### Computed shear modulus and volume per atom of crystals that contain titanium

Here are 11 crystals that contain titanium with their shear modulus and volume per atom. None of these numbers were measured. They come from r2SCAN calculations run in the unnamed code.

| crystal | structure | shear modulus (GPa) | volume per atom (Å³) |
|---|---|---|---|
| BaSrTiSnO6 | I-4 | 101.68 | 13.0 |
| BaLaTi2O6 | Fm-3m | 107.15 | 12.4 |
| TiNbRhMo | F-43m | 94.20 | 15.7 |
| HfTi2CN2 | P-3m1 | 185.28 | 10.5 |
| HfTi3Al2C2 | P3m1 | 118.98 | 14.6 |
| CaMgTi2P4 | P4/mmm | 56.74 | 18.0 |
| Sr3ZrTiRuO9 | P3m1 | 95.41 | 12.7 |
| HfTiN2 | Pmmn | 155.61 | 10.7 |
| Ti2CoW | P4/mmm | 71.32 | 14.6 |
| TiTaAl2 | Pmmm | 80.07 | 16.3 |
| TiAl2Ag | P-6m2 | 66.71 | 16.3 |

Crystals with a larger volume per atom mostly have a lower shear modulus. The rule is not strict, though. HfTi3Al2C2 and Sr3ZrTiRuO9 go against the trend. The volume per atom is 14.6 Å³ for HfTi3Al2C2 and 12.7 Å³ for Sr3ZrTiRuO9. But the shear modulus is 118.98 GPa for HfTi3Al2C2 and 95.41 GPa for Sr3ZrTiRuO9, so it is higher for HfTi3Al2C2. The volume per atom ranges from 10.5 Å³ for HfTi2CN2 up to 18.0 Å³ for CaMgTi2P4.